**Computed change in volume per atom and maximum atomic spin moment in point defects in crystals that contain nitrogen**

We calculated the change in volume per atom and maximum atomic spin moment of 7 point defects in crystals that contain nitrogen with r2SCAN in GPAW and give the results in the table.

```
crystal   crystal structure                      defect  change in volume (%)  max. spin moment of an atom (μB)
ZrN               rock salt                     12.5% V                 -2.18                               1.9
Si2GeN4                Imma   C-doped, cell of 28 atoms                  1.17                               0.2
ZrTi2N3                Immm                      25% Mn                  1.57                               4.1
Si3Ge3N8                 Pm  Sb-doped, cell of 28 atoms                  1.81                               0.2
HfGe5N8                 I-4  Sb-doped, cell of 28 atoms                  2.90                               0.1
Ge2SiN4               I-42d  Sb-doped, cell of 28 atoms                  3.32                               0.2
BN              zinc blende  Pb-doped, cell of 54 atoms                  6.70                               0.1
```

- As a tendency, the crystals with the larger changes in volume per atom are those with the smaller maximum atomic spin moments, with some exceptions.
- Compare ZrTi2N3 with 25% Mn and ZrN with 12.5% V: the change in volume per atom is 1.57 % for ZrTi2N3 with 25% Mn and -2.18 % for ZrN with 12.5% V, while the maximum atomic spin moment is 4.1 μB and 1.9 μB. So here the larger change in volume per atom goes with the larger maximum atomic spin moment.
- Of the crystals in the table, Pb-doped BN has the largest change in volume per atom, 6.70 %, and ZrN with 12.5% V the smallest, -2.18 %.